### Effective electron mass and effective hole mass of crystals of space group P3m1

The table below gives the effective electron mass and effective hole mass of 10 crystals of space group P3m1, calculated with GLLB-SC in GPAW. The geometries used here are not relaxed with the same method as the properties. They come from an earlier relaxation with PBEsol. Of the quantities tabulated, only the mean atomic mass is obtained from the formula rather than calculated.

```
crystal       electron mass (mₑ)  hole mass (mₑ)  mean atomic mass (u)
MgCdTe2                     0.14             0.4                  98.0
Zn2Cd2Te2SeS                0.13             0.3                  90.2
Cd3HgSeS3                   0.11             0.3                  89.1
MgZnHg2S4                   0.15             0.4                  77.4
SiGe                        0.24             0.2                  50.4
MgZn2SeS2                   0.20             0.4                  49.7
Ca2Zn2SeS3                  0.22             0.5                  48.3
CaZn3S4                     0.23             0.7                  45.6
Mg2SeS                      0.28             0.9                  39.9
YScO3                       1.00             1.1                  36.4
```

At 1.1 mₑ, the effective hole mass of YScO3 exceeds that of every other entry, and at 0.2 mₑ, the effective hole mass of SiGe is below all the rest. Taken as a whole, the table suggests that a smaller effective hole mass usually accompanies a higher mean atomic mass. MgCdTe2 and SiGe illustrate an exception: the mean atomic mass of MgCdTe2 (98.0 u) is higher than that of SiGe (50.4 u), but the effective hole mass of MgCdTe2 (0.4 mₑ) is larger than that of SiGe (0.2 mₑ). Averaged over the 3 crystals that contain cadmium, the effective hole mass is 0.3 mₑ. For the remaining crystals the average is 0.6 mₑ.